## Comparing elastic constant C12, formation energy and elastic constant C44 in crystals of three elements

Each row is one of 11 crystals of three elements, with its elastic constant C12, formation energy and elastic constant C44 as calculated with rVV10 in the unnamed plane-wave code.

| crystal | structure | C12 (GPa) | formation energy (eV/atom) | C44 (GPa) |
|---|---|---|---|---|
| Sc2Te2Se | R-3m | 20.9 | -1.31 | 14.18 |
| ZrNb3S8 | P-3m1 | 31.9 | -1.26 | 14.58 |
| Hf3TiTe8 | R-3m | 16.7 | -0.71 | 5.04 |
| ReSeS | P-6m2 | 43.3 | -0.18 | 15.84 |
| TaWTe4 | P-6m2 | 31.8 | -0.10 | 14.42 |
| CrCo2S4 | P-42m | 16.0 | -0.57 | 5.32 |
| As2Te2Se | R-3m | 21.2 | -0.05 | 19.52 |
| Ta3NbS8 | P-3m1 | 34.2 | -1.14 | 13.85 |
| CdAsSe3 | R-3 | 29.9 | -0.18 | 9.09 |
| Ag2WSe4 | I-42m | 13.4 | -0.15 | 12.55 |
| Bi2TeSe2 | R-3m | 23.7 | -0.30 | 26.54 |

Sorting these crystals by elastic constant C44 tells us nothing clear about their formation energy. Look at ZrNb3S8 and TaWTe4. Their elastic constant C44 is nearly the same (14.58 GPa, 14.42 GPa), but the formation energy is not: -1.26 eV/atom for ZrNb3S8, -0.10 eV/atom for TaWTe4. Nothing in the table has a formation energy above that of As2Te2Se, -0.05 eV/atom, or below that of Sc2Te2Se, -1.31 eV/atom.